### Crystals that contain germanium: effective electron mass and band gap

For 13 crystals that contain germanium the effective electron mass and band gap were computed with TASK, using GPAW 26.7.0, and the results are listed below. The atomic positions and cell shapes were taken from a prior PBEsol relaxation.

| crystal | structure | electron mass (mₑ) | band gap (eV) |
|---|---|---|---|
| Hf2SiGeO8 | I-4 | 1.448 | 6.0 |
| TiPdGe | half-Heusler | 1.188 | 0.9 |
| ZrHfSiGeO8 | Pm | 0.615 | 3.8 |
| BaAlGeH | P3m1 | 0.464 | 1.4 |
| ZrGeO4 | Cmmm | 0.419 | 2.6 |
| HfGeO4 | Cmmm | 0.386 | 3.0 |
| Si4GePb | Imm2 | 0.318 | 0.4 |
| SiGe2SnO8 | Imm2 | 0.306 | 3.3 |
| BaGeO3 | Amm2 | 0.294 | 2.2 |
| SiGe5N8 | I-4 | 0.277 | 3.5 |
| SiGeSnN4 | I2_12_12_1 | 0.277 | 2.8 |
| HfGe5N8 | I-4 | 0.251 | 2.5 |
| Ge5SnN8 | I-4 | 0.215 | 2.4 |

The effective electron mass does not say much about the band gap here. The two do not follow any clear pattern. Looking at the effective electron mass, the range runs from 0.215 mₑ for Ge5SnN8 up to 1.448 mₑ for Hf2SiGeO8. Averaged over the 4 entries that contain nitrogen, the effective electron mass is 0.255 mₑ, compared with 0.604 mₑ for the remaining ones.